For this screening we calculated the density and volume per atom of 10 crystals that contain germanium using vdW-DF3-opt1 as implemented in Quantum ESPRESSO, and the results are collected in the table.

```
crystal           density (g/cm³)  volume per atom (Å³)
W4Si7Ge (Imm2)               10.1                13.774
Sc2GeSe (R-3m)                5.0                20.149
Sc2GeS (R-3m)                 4.3                18.746
TaV2Ge6 (C222)                8.9                14.938
ZrCuGe2 (P4/nmm)              7.7                16.182
SiGe (wurtzite)               3.9                21.234
MoGe2 (P6_222)                8.9                15.023
ZrCoGe2 (P4/nmm)              7.8                15.708
Ge2TeSe (Pmn2_1)              5.8                25.152
V3Ge (Pm-3n)                  7.2                13.057
```

Among these crystals, Ge2TeSe has the largest volume per atom, at 25.152 Å³, while V3Ge has the smallest volume per atom, at 13.057 Å³. The volume per atom and the density pull in opposite directions. A larger volume per atom usually means a lower density. Not every crystal fits, though. MoGe2 has a volume per atom of 15.023 Å³ against 13.057 Å³ for V3Ge, but its density, at 8.9 g/cm³, is higher than the 7.2 g/cm³ of V3Ge. MoGe2 is the denser of the two even though it has the larger volume per atom. The reason is that its atoms are heavier on average, at 80.4 u against 56.4 u for V3Ge.